For 9 films that contain iodine we now have electron affinity, minimum direct gap and ionisation energy, calculated at the HSE03 level in VASP 6.6.1. They are all in the table. The structures used here were relaxed with PBEsol first.

| crystal | crystal structure | film | electron affinity (eV) | minimum direct gap (eV) | ionisation energy (eV) |
|---|---|---|---|---|---|
| Cs2SnI6(111) | Fm-3m | 6.7 Å | 5.005 | 1.208 | 6.213 |
| CuI(110) | zinc blende | 6.3 Å | 3.804 | 2.510 | 5.609 |
| Li3Ag2I5(110) | – | 10 Å, Ag at the surface | 3.742 | 2.622 | 6.364 |
| Tl3IBr2(11-20) | P-6m2 | 4.5 Å | 2.412 | 3.426 | 5.566 |
| TlI(001) | – | 8 Å, Tl at the surface | 2.568 | 3.682 | 6.247 |
| LiI(110) | – | 10 Å, Li at the surface | 1.901 | 4.306 | 6.207 |
| KI(001) | – | 8 Å, K at the surface | 1.772 | 4.495 | 6.268 |
| RbI(001) | – | 8 Å, Rb at the surface | 1.611 | 4.565 | 6.176 |
| CsI(001) | – | 8 Å, Cs at the surface | 1.312 | 4.703 | 6.015 |

- The minimum direct gap of CsI(001) is largest in the table at 4.703 eV, while that of Cs2SnI6(111) is smallest at 1.208 eV.
- In most cases the crystal with the larger minimum direct gap has the smaller electron affinity.
- Not every pair follows it. For TlI(001) the minimum direct gap is 3.682 eV and for Tl3IBr2(11-20) it is 3.426 eV, but the electron affinity of TlI(001) (2.568 eV) is larger than that of Tl3IBr2(11-20) (2.412 eV).